Density of states near the Fermi level, maximum shift of a host atom and defect formation energy of aluminium vacancies in crystals that contain aluminium

The table lists 12 aluminium vacancies in crystals that contain aluminium with their density of states near the Fermi level, maximum shift of a host atom and defect formation energy. Every value comes from my LDA calculations in VASP 6.6.1.

| crystal | crystal structure | defect | DOS within 0.4 eV of the Fermi level (states/eV per atom) | max. shift of a host atom (Å) | defect formation energy (eV) |
|---|---|---|---|---|---|
| AlRu3 | Fm-3m | Al vacancy, cell of 31 atoms | 1.179 | 0.09 | 2.98 |
| Hf2Al3Au | R-3m | Al vacancy, cell of 23 atoms | 0.771 | 0.14 | 2.46 |
| AlIr | R-3m | Al vacancy, cell of 31 atoms | 0.521 | 0.07 | 2.23 |
| TiNbAl6 | C2/m | Al vacancy (next to 8 Al, 2 Nb and 2 Ti), cell of 23 atoms | 0.485 | 0.08 | 2.58 |
| TiTaAl4 | Amm2 | Al vacancy (site 1 of 4), cell of 35 atoms | 0.438 | 0.10 | 1.67 |
| TiTaAl6 | Cmmm | Al vacancy (site 3 of 3), cell of 31 atoms | 0.428 | 0.05 | 2.42 |
| Al5Ni2Cu2Pt | P3m1 | Al vacancy (next to 6 Al, 1 Cu and 4 Ni), cell of 29 atoms | 0.394 | 0.35 | 2.72 |
| Al3CoAu | P3m1 | Al vacancy (11-fold site), cell of 29 atoms | 0.367 | 0.40 | 2.33 |
| BaAl4 | I4/mmm | Al vacancy (4-fold site), +1.5% biaxial strain in the (001) plane, cell of 24 atoms | 0.334 | 0.14 | 1.25 |
| AlRe2B2 | Cmmm | Al vacancy, cell of 24 atoms | 0.306 | 0.09 | 1.52 |
| AlAg | WC type | Al vacancy, cell of 35 atoms | 0.237 | 0.07 | 0.20 |
| Al5BP2N4 | P3m1 | Al vacancy (site 3 of 5), cell of 35 atoms | 0.103 | 2.07 | 1.82 |

- The density of states near the Fermi level ranges from 0.103 states/eV per atom for the Al vacancy in Al5BP2N4 up to 1.179 states/eV per atom for the Al vacancy in AlRu3.
- I see a general trend: a higher defect formation energy usually comes with a higher density of states near the Fermi level.
- An exception I noticed is the Al vacancy in Al5Ni2Cu2Pt: its defect formation energy of 2.72 eV is above the 2.23 eV of the Al vacancy in AlIr, but its density of states near the Fermi level, 0.394 states/eV per atom, is lower than the 0.521 states/eV per atom I get for the Al vacancy in AlIr.
- A further case is the Al vacancy in Al3CoAu compared with the Al vacancy in TiTaAl4. With 2.33 eV against 1.67 eV, the Al vacancy in Al3CoAu has a higher defect formation energy, though its density of states near the Fermi level is lower, at 0.367 states/eV per atom for the Al vacancy in Al3CoAu and 0.438 states/eV per atom for the Al vacancy in TiTaAl4.

The defect energies assume neutral defects and atoms exchanged with the pure elements.